**The Poisson's ratio and transverse speed of sound of crystals of three elements**

What follows is a set of 8 crystals of three elements, with the Poisson's ratio and transverse speed of sound of each worked out by calculation with PET-OMat-S in UPET 0.3.1.

| crystal | Poisson's ratio | transverse speed of sound (km/s) |
|---|---|---|
| ZrW3N4 (C2/m) | 0.3704 | 2.5 |
| Ni6Si5Ge (Pmm2) | 0.3592 | 2.8 |
| Co3PtSi4 (R3) | 0.3374 | 3.0 |
| Ni3IrSi4 (Cc) | 0.3265 | 3.0 |
| ZnBe6Ni (R-3m) | 0.3035 | 3.8 |
| WGeO5 (Amm2) | 0.2982 | 3.6 |
| WSi3C4 (P-43m) | 0.2868 | 4.1 |
| NaMnO2 (C2/m) | 0.2138 | 3.9 |

For transverse speed of sound, WSi3C4 sits at the upper end of the table with 4.1 km/s and ZrW3N4 at the lower end with 2.5 km/s. On the whole, crystals with a higher transverse speed of sound have a lower Poisson's ratio, though the rule is not strict. The comparison of ZnBe6Ni with WGeO5 goes against the trend. With 3.8 km/s to 3.6 km/s, ZnBe6Ni has the higher transverse speed of sound, but with 0.3035 to 0.2982, its Poisson's ratio is the higher of the two.